**Point defects in crystals that contain oxygen: gap between filled and empty levels and substitution energy**

Below are 11 point defects in crystals that contain oxygen, each with its gap between filled and empty levels and substitution energy as calculated with r2SCAN in GPAW.

| crystal | crystal structure | defect | gap between filled and empty levels (eV) | substitution energy (eV) |
|---|---|---|---|---|
| GeSnO4 | P2/c | N-doped, cell of 24 atoms | 2.161 | 4.43 |
| CsO | Immm | Cl-doped, cell of 32 atoms | 0.000 | -0.51 |
| KNbO3 | R3m | Ta-doped, cell of 35 atoms | 2.695 | -0.52 |
| PbAs2O6 | P-31m | Ti-doped, cell of 27 atoms | 0.000 | -4.35 |
| BaWO4 | I4_1/a | N-doped, cell of 24 atoms | 1.093 | 5.24 |
| SiO2 | P4_2/mnm | Al-doped, cell of 24 atoms | 0.000 | 0.99 |
| GeO2 | rutile | Nb-doped, cell of 24 atoms | 0.044 | -2.20 |
| ZrHfGe2O8 | I-4 | Sb-doped, cell of 24 atoms | 0.350 | 2.88 |
| LuVO4 | I4_1/a | La-doped, cell of 24 atoms | 3.017 | 0.16 |
| ZnO | wurtzite | Ta-doped, cell of 36 atoms | 0.000 | 1.73 |
| In2O3 | R-3c | Pb-doped, cell of 30 atoms | 0.000 | 2.53 |

In this table the substitution energy and the gap between filled and empty levels show no clear relation.

All defects here are neutral. Their energies assume atoms are exchanged with the pure elements.